## Computed volume per atom, formation energy, band gap and density of crystals that contain arsenic

We compute the volume per atom, formation energy, band gap and density of 8 crystals that contain arsenic with SCAN, using VASP, and collect the results in the table.

\begin{tabular}{lrrrrr}
\hline
crystal & structure & volume per atom (Å³) & formation energy (eV/atom) & band gap (eV) & density (g/cm³) \\
\hline
Al2In4B2Sb3As5 & Amm2 & 24.827 & -0.0604 & 0.0 & 5.329 \\
GaAl3As4 & Pm-3m & 18.323 & -0.1781 & 0.0 & 5.102 \\
MgSiAs2 & P3m1 & 23.832 & -0.2050 & 0.0 & 3.523 \\
Ga3SbAs2 & P3m1 & 24.696 & -0.2697 & 0.0 & 5.388 \\
Mo6As5P & P-62m & 15.584 & -0.3217 & 0.0 & 8.713 \\
Na2Be2SbAs & P-6m2 & 20.817 & -0.3441 & 1.0 & 3.466 \\
Al4SbAs2P & Pm & 23.712 & -0.4907 & 0.9 & 3.593 \\
NbGeAsO6 & P312 & 12.237 & -1.7491 & 1.1 & 5.073 \\
\hline
\end{tabular}

Crystals with a larger band gap mostly have a lower formation energy. An exception is Na2Be2SbAs, whose band gap of 1.0 eV is larger than that of Al4SbAs2P (0.9 eV), while its formation energy, −0.3441 eV/atom, is higher than that of Al4SbAs2P, −0.4907 eV/atom. At −0.0604 eV/atom, the formation energy of Al2In4B2Sb3As5 exceeds that of every other crystal here, and at −1.7491 eV/atom, the formation energy of NbGeAsO6 falls below all the rest.